## Crystals that contain oxygen and their volume per atom and density

We consider here 14 crystals that contain oxygen, whose volume per atom and density were computed with SevenNet-l3i5+D3(BJ) in SevenNet and are listed in the table that follows. It should be borne in mind that the mean atomic mass follows from the formula rather than from the calculations.

| crystal | structure | volume per atom (Å³) | density (g/cm³) | mean atomic mass (u) |
|---|---|---|---|---|
| Zr2SiGeO8 | Pmm2 | 10.54 | 5.400 | 34 |
| NbInO4 | P2/c | 12.39 | 6.068 | 45 |
| RbScO2 | R-3m | 14.67 | 4.596 | 41 |
| VOF | Pmmn | 11.56 | 4.115 | 29 |
| AlGaCu2O4 | P-3m1 | 10.50 | 5.686 | 36 |
| Ba3Sr2Ta2Nb2O15 | P3m1 | 14.19 | 6.705 | 57 |
| GeO2 | P6_422 | 16.55 | 3.500 | 35 |
| Ba4ZrHf2PbO12 | I4/mmm | 15.05 | 7.706 | 70 |
| MgZn5O6 | P31m | 12.11 | 5.109 | 37 |
| La2TeO2 | I4/mmm | 21.74 | 6.681 | 87 |
| Y2O3 | P-3m1 | 13.64 | 5.498 | 45 |
| ZrSi3O8 | C222 | 10.04 | 4.183 | 25 |
| AlAsO4 | P3_221 | 13.69 | 3.354 | 28 |
| BiSbO4 | Cmmm | 14.31 | 7.632 | 66 |

A higher mean atomic mass tends to accompany a higher density in this table. Compare RbScO2 with Zr2SiGeO8. With 41 u against 34 u, RbScO2 has a higher mean atomic mass, yet its density of 4.596 g/cm³ is lower than the 5.400 g/cm³ of Zr2SiGeO8. Although its atoms are heavier, RbScO2 is less dense than Zr2SiGeO8. This follows entirely from the volume per atom, which is 14.67 Å³ for RbScO2 but only 10.54 Å³ for Zr2SiGeO8.